Here 13 indium vacancies appear with their outward shift of the neighbours and maximum shift of a host atom, each computed with r2SCAN using VASP.

\begin{tabular}{lrrrr}
\hline
crystal & crystal structure & defect & mean outward shift of neighbours (Å) & max. shift of a host atom (Å) \\
\hline
In5Sb3As2 & R3m & In vacancy (site 5 of 5), cell of 29 atoms & -0.67 & 2.42 \\
Ga2In3Sb2As3 & R3m & In vacancy (next to 1 As and 3 Sb), cell of 29 atoms & -0.50 & 0.61 \\
In4Sb3P & P-43m & In vacancy, cell of 31 atoms & -0.36 & 0.46 \\
In3AsP2 & Pmm2 & In vacancy (site 1 of 4), cell of 23 atoms & -0.19 & 0.42 \\
GaIn4As5 & R3m & In vacancy (site 1 of 4), cell of 29 atoms & -0.31 & 0.35 \\
Y3ScIn2N6 & Pmmm & In vacancy, cell of 23 atoms & 0.25 & 0.33 \\
AlIn4As5 & R3m & In vacancy (site 2 of 4), cell of 29 atoms & -0.29 & 0.33 \\
GaInAs2 & P-4m2 & In vacancy, cell of 31 atoms & -0.28 & 0.33 \\
In5As4P & R3m & In vacancy (site 1 of 5), cell of 29 atoms & -0.26 & 0.32 \\
In6SbAs4P & Pm & In vacancy (next to 2 As and 2 P), cell of 23 atoms & -0.14 & 0.27 \\
InN & zinc blende & In vacancy, cell of 31 atoms & 0.24 & 0.24 \\
In3SbAs2 & Cm & In vacancy (site 5 of 6), cell of 23 atoms & -0.16 & 0.23 \\
Sc2AlInN4 & Pmm2 & In vacancy, cell of 31 atoms & 0.04 & 0.08 \\
\hline
\end{tabular}

- The In vacancy in In5Sb3As2 shows the smallest outward shift of the neighbours, -0.67 Å, and the In vacancy in Y3ScIn2N6 the largest, 0.25 Å.
- The table shows a tendency for the maximum shift of a host atom to decrease as the outward shift of the neighbours increases.
- Compare the In vacancy in Y3ScIn2N6 with the In vacancy in In3SbAs2: the In vacancy in Y3ScIn2N6 has the larger outward shift of the neighbours (0.25 Å versus -0.16 Å) but the larger maximum shift of a host atom (0.33 Å versus 0.23 Å).
- We split the table: the 3 crystals that contain nitrogen average 0.18 Å in outward shift of the neighbours, the others -0.32 Å.